I calculated the mean nearest-neighbour distance and ionisation energy of 12 films that contain selenium with r2SCAN in VASP 6.6.1, and the table below lists the results.

| crystal | crystal structure | film | mean nearest-neighbour distance (Å) | ionisation energy (eV) |
|---|---|---|---|---|
| Sn3Te2Se(010) | C2/m | 13.1 Å | 2.889 | 4.572 |
| SnPb2Te2Se(100) | Imm2 | 4.4 Å | 2.883 | 4.541 |
| CsYHgSe3(110) | Cmcm | 4.1 Å | 2.755 | 5.059 |
| GeSnTeSe(11-20) | R3m | 10.5 Å | 2.677 | 4.783 |
| CdSe(110) | zinc blende | 10.8 Å | 2.617 | 5.947 |
| InAgSe2(11-20) | P3m1 | 8.6 Å | 2.562 | 5.693 |
| CdHgSeS(11-20) | P3m1 | 8.5 Å | 2.530 | 6.028 |
| MgSe(110) | zinc blende | 10.5 Å | 2.524 | 6.386 |
| ZnHgTeSe(11-20) | R3m | 4.3 Å | 2.491 | 5.633 |
| Li2Se(110) | antifluorite | 4.3 Å | 2.490 | 5.428 |
| Zn3Se2S(100) | Cmc2_1 | 11.7 Å | 2.356 | 6.180 |
| Be4CdSe2S3(11-20) | R3m | 7.2 Å | 2.119 | 6.287 |

I see a tendency for the ionisation energy to be lower where the mean nearest-neighbour distance is larger. CdSe(110) and Li2Se(110) do not fit the trend: mean nearest-neighbour distance 2.617 Å against 2.490 Å, yet ionisation energy 5.947 eV against 5.428 eV, so the ionisation energy of CdSe(110) is higher.

MgSe(110) has the highest ionisation energy in the table (6.386 eV), and SnPb2Te2Se(100) has the lowest ionisation energy (4.541 eV). The 3 crystals that contain tin have a mean ionisation energy of 4.632 eV, the others one of 5.849 eV.